We calculated the maximum atomic spin moment and gap between filled and empty levels of 15 point defects in crystals that contain tellurium with PBE0, using VASP, and collected the results in the table below. Structural relaxation had been performed beforehand with PBE.

```
crystal,crystal structure,defect,max. spin moment of an atom (μB),gap between filled and empty levels (eV)
Y2MgTe4,P-6m2,"Y vacancy, cell of 27 atoms",0.91,0.87
Cd4TeSe2S,Pm,"Cd vacancy (site 3 of 4), cell of 31 atoms",0.00,0.79
RbFeTe2,C2/c,"Te vacancy, cell of 31 atoms",3.56,2.50
Zn3Cd3TeSe3S2,P31m,"Cd vacancy, cell of 35 atoms",0.37,0.87
BeCdTeSe,P3m1,"Sb-doped, cell of 36 atoms",0.16,0.86
Mg4Te2SeS,Pm,"P-doped, cell of 32 atoms",0.15,0.00
MnZn2Te3,Imm2,"Cl-doped, cell of 36 atoms",4.49,0.93
GeSnTeS,R3m,"Al-doped, cell of 28 atoms",0.12,1.14
HgCdTe2,R3m,"Cd vacancy, cell of 27 atoms",0.25,0.34
AlGaAg2Te4,I-4,"Co-doped, cell of 32 atoms",2.26,0.55
CdTe,wurtzite,"In-doped, cell of 36 atoms",0.12,0.00
Mn2Cd3Te5,R3m,"Bi-doped, cell of 30 atoms",4.53,0.00
ZnCdTe2,P3m1,5.56% As,0.14,0.75
Hg2TeSe,P3m1,"Mn-doped, cell of 36 atoms",4.37,1.13
MgTe,wurtzite,"Mg vacancy, cell of 35 atoms",0.30,0.85
```

The maximum atomic spin moment and the gap between filled and empty levels did not follow each other in any evident way.